### Table of surface energy, band gap and ionisation energy for films that contain sodium

Table below has 8 films that contain sodium. Columns: surface energy, band gap and ionisation energy. All values calculated with PBEsol in GPAW 26.7.0.

| crystal | crystal structure | film | surface energy (J/m²) | band gap (eV) | ionisation energy (eV) |
|---|---|---|---|---|---|
| Na2CdCl4(010) | Pbam | 17.7 Å | 0.240 | 3.799 | 7.2 |
| KNaF2(11-20) | R-3m | 7.0 Å | 0.432 | 4.903 | 5.9 |
| Cs2NaBr3(11-20) | P-3m1 | 7.1 Å | 0.164 | 3.668 | 5.3 |
| NaC(110) | I4_1/acd | 11.8 Å | 0.459 | 3.106 | 4.9 |
| Na2Zn2S3(010) | P2_1/c | 3.5 Å | 0.379 | 2.587 | 4.8 |
| NaYSO(11-20) | P3m1 | 6.4 Å | 0.467 | 2.591 | 4.7 |
| NaSbTe2(11-20) | R-3m | 6.5 Å | 0.485 | 0.174 | 4.4 |
| Na3AlP2(001) | Ibam | 4.5 Å | 0.505 | 0.751 | 2.9 |

- The band gap of KNaF2(11-20) is the largest here, 4.903 eV. That of NaSbTe2(11-20) is the smallest, 0.174 eV.
- Crystals with a higher ionisation energy mostly have a larger band gap too. Not without exceptions.
- Compare Na2CdCl4(010) and KNaF2(11-20). Na2CdCl4(010) has the higher ionisation energy, 7.2 eV against 5.9 eV. But its band gap is smaller, 3.799 eV against 4.903 eV.